The table below covers 11 crystals of the CsCl type. Its columns give the volume per atom and density. None of these values was measured. They come from PBE calculations in VASP 6.6.1. The mean atomic mass is not a calculated result. It follows from the formula.

| crystal | volume per atom (Å³) | density (g/cm³) | mean atomic mass (u) |
|---|---|---|---|
| CO | 7.8 | 3.00 | 14.0 |
| ZnH | 10.0 | 5.53 | 33.2 |
| CaSe | 24.4 | 4.05 | 59.5 |
| CsH | 28.6 | 3.88 | 67.0 |
| VI | 24.2 | 6.11 | 88.9 |
| NaIr | 16.9 | 10.57 | 107.6 |
| CdTe | 27.2 | 7.33 | 120.0 |
| CaHg | 27.5 | 7.27 | 120.3 |
| SmNb | 24.0 | 8.41 | 121.6 |
| TlBr | 33.3 | 7.10 | 142.1 |
| SrHg | 32.5 | 7.36 | 144.1 |

Compare the mean atomic mass with the volume per atom. On the whole, a higher mean atomic mass comes with a larger volume per atom. The tendency does not always hold. For SmNb the mean atomic mass is 121.6 u, for CsH it is 67.0 u. The volume per atom of SmNb is 24.0 Å³, which is smaller than the 28.6 Å³ of CsH. NaIr against CaSe breaks the tendency too. The mean atomic mass is 107.6 u for NaIr and 59.5 u for CaSe, so NaIr has the higher mean atomic mass. Even so, NaIr has the smaller volume per atom, with 16.9 Å³ against 24.4 Å³.